# Computed Young's modulus, maximum zone-centre phonon frequency without LO shift and Poisson's ratio of crystals that contain selenium

This table collects calculated Young's modulus, maximum zone-centre phonon frequency without LO shift and Poisson's ratio for 19 crystals that contain selenium. The method throughout is SevenNet-l3i5, and the program is SevenNet.

```
crystal,structure,Young's modulus (GPa),"max. phonon at Γ, no LO shift (cm⁻¹)",Poisson's ratio
Na3CaBiSe4,P-43m,18.30,231,0.389
NaMn2InSe4,I-42m,26.43,191,0.380
ZrSnSe3,R3m,28.59,214,0.399
Li2VSe2,P-4m2,33.68,371,0.317
Mg3Cd2Te3Se2,Cm,35.02,261,0.334
MgCd2Hg3Se6,P3m1,36.75,259,0.359
CaCuSe2,P4/mmm,37.16,199,0.372
ZnHgTeSe,Pmm2,40.09,175,0.340
ZnCd5Se5S,Pm,41.14,248,0.354
LiSiBSe4,I-4,43.86,585,0.257
Zn2Cd2TeSe3,Pmm2,45.41,193,0.340
Mg3ZnSe4,Cm,46.30,299,0.335
GaIn2Te2Se,P3m1,48.80,123,0.309
GaInSe2,P4/mmm,54.07,144,0.308
Gd2TeSe,R-3m,58.63,165,0.336
Zn5TeSe2S2,Imm2,59.99,285,0.331
La4Se3N2,Pnnm,70.52,484,0.306
Sr2Li2SeSF2,P4mm,72.60,423,0.268
Gd2PSe,R-3m,103.04,260,0.251
```

Among these crystals the Poisson's ratio is highest for ZrSnSe3 and lowest for Gd2PSe, with values of 0.399 and 0.251. As a rule, crystals with a higher Poisson's ratio have a lower Young's modulus, though the tendency is not strict. Compare Zn5TeSe2S2 with LiSiBSe4: the Poisson's ratio of Zn5TeSe2S2 is higher (0.331 against 0.257), while its Young's modulus is higher (59.99 GPa against 43.86 GPa). This runs against the tendency. Of the crystals listed, 3 contain lithium. Their mean Poisson's ratio is 0.281, while that of the others is 0.340.